# Calculation of density of states near the Fermi level, mean nearest-neighbour distance and formation energy for crystals that contain carbon

This table contains 10 crystals that contain carbon. Their density of states near the Fermi level, mean nearest-neighbour distance and formation energy were computed in GPAW with PBEsol. Unlike the other columns, the mean atomic mass follows directly from the formula.

| crystal | structure | mean atomic mass (u) | DOS within 0.2 eV of the Fermi level (states/eV per atom) | mean nearest-neighbour distance (Å) | formation energy (eV/atom) |
|---|---|---|---|---|---|
| Si5C | Imm2 | 25 | 0.078 | 2.061 | 0.1248 |
| Si4GeC3 | P-4m2 | 28 | 0.179 | 1.962 | 0.0808 |
| WMoC2 | Imm2 | 76 | 0.182 | 2.184 | -0.2362 |
| ZrTiInC | P-6m2 | 66 | 0.293 | 2.402 | -0.7492 |
| NbC | rock salt | 52 | 0.360 | 2.221 | -0.6513 |
| HfW4C5 | P-6m2 | 97 | 0.361 | 2.190 | -0.1988 |
| Nb4BCS2 | P-3m1 | 57 | 0.410 | 2.305 | -0.9730 |
| Zr2TaC2 | P6_3/mmc | 77 | 0.431 | 2.227 | -0.6919 |
| SrYPt4C4 | F222 | 100 | 0.448 | 2.227 | 0.2598 |
| HfTaWC | P-6m2 | 139 | 0.868 | 2.366 | -0.1930 |

- Of all entries, ZrTiInC has the largest mean nearest-neighbour distance, at 2.402 Å, while Si4GeC3 has the smallest, at 1.962 Å.
- A tendency is seen for the density of states near the Fermi level to rise with the mean nearest-neighbour distance: a larger mean nearest-neighbour distance mostly goes with a higher density of states near the Fermi level.
- Against the trend, a larger mean nearest-neighbour distance is found for ZrTiInC than for Zr2TaC2 (2.402 Å and 2.227 Å), whereas the density of states near the Fermi level of ZrTiInC is lower: 0.293 states/eV per atom, compared with 0.431 states/eV per atom.